## Calculated mean nearest-neighbour distance and elastic constant C11 of crystals of space group R3m

For 8 crystals of space group R3m, the mean nearest-neighbour distance and elastic constant C11 were calculated with PET-MAD-S 1.6 using UPET 0.3.1, and the results are collected in the following table.

| crystal | mean nearest-neighbour distance (Å) | C11 (GPa) |
|---|---|---|
| Ga2CS | 2.06 | 223.03 |
| TaWMoC2 | 2.13 | 413.30 |
| TiTa2NbN4 | 2.15 | 349.04 |
| ZnPtAs2 | 2.40 | 94.81 |
| Zn4Te3Se | 2.57 | 87.73 |
| Pd5SiSn | 2.59 | 157.57 |
| Ga2In2Sb3P | 2.63 | 77.07 |
| SnPb3Te2Se2 | 3.13 | 68.87 |

In most cases, a crystal with a higher elastic constant C11 has a smaller mean nearest-neighbour distance. Against this trend, TaWMoC2 has a higher elastic constant C11 than Ga2CS (413.30 GPa and 223.03 GPa), but a mean nearest-neighbour distance that is larger, 2.13 Å as opposed to 2.06 Å. Among these crystals, the highest elastic constant C11 belongs to TaWMoC2 (413.30 GPa) and the lowest elastic constant C11 to SnPb3Te2Se2 (68.87 GPa).